The table holds the electron affinity, band gap and ionisation energy of 8 films with (110) faces. All values are my own calculations with PBE, run in Quantum ESPRESSO. Before these calculations I relaxed the structures with PBEsol.

```
crystal,crystal structure,film,electron affinity (eV),band gap (eV),ionisation energy (eV)
BaO(110),rock salt,11.7 Å,1.1,1.5,2.7
PbSnS2(110),P4/mmm,5.8 Å,2.8,1.4,4.2
PbS(110),rock salt,8.3 Å,3.2,1.3,4.5
Si(110),diamond,"7.7 Å, H-capped",3.6,1.2,4.8
GaAs(110),zinc blende,10.0 Å,4.2,0.8,4.9
SiC(110),zinc blende,"15.4 Å, H-capped",3.4,1.7,5.1
BP(110),zinc blende,11.2 Å,5.3,0.2,5.5
AlP(110),zinc blende,11.6 Å,4.5,1.2,5.7
```

In this set the band gap is smallest for BP(110) (0.2 eV) and largest for SiC(110) (1.7 eV). As a rule, a larger band gap goes with a smaller electron affinity in this table. Compare SiC(110) with PbSnS2(110): the first has the larger band gap (1.7 eV against 1.4 eV) and still the larger electron affinity (3.4 eV against 2.8 eV).